**Crystals of space group P-3m1: elastic constant C13 and bulk modulus**

The table below lists the elastic constant C13 and bulk modulus of 8 crystals of space group P-3m1, calculated with MACE-MPA-0 in MACE 0.3.16.

| crystal | C13 (GPa) | bulk modulus (GPa) |
|---|---|---|
| Nb3CN2 | 286.60 | 321.07 |
| VMo3N4 | 265.57 | 406.32 |
| Ta2NbSiC2 | 140.88 | 179.40 |
| HfTi2C3 | 140.65 | 252.91 |
| ZrHf2C2N | 138.55 | 263.86 |
| Zr8Al2C3N3 | 99.33 | 169.69 |
| Y2InN3 | 81.64 | 153.85 |
| CeY2H9 | 28.34 | 93.47 |

- The highest elastic constant C13 in the table belongs to Nb3CN2 (286.60 GPa), whereas the lowest elastic constant C13 is found for CeY2H9 (28.34 GPa).
- The data suggest that bulk modulus and elastic constant C13 are linked, in the sense that a higher elastic constant C13 is mostly found together with a higher bulk modulus.
- Against this tendency, ZrHf2C2N has a higher bulk modulus than Ta2NbSiC2 (263.86 GPa and 179.40 GPa) but a lower elastic constant C13 (138.55 GPa and 140.88 GPa).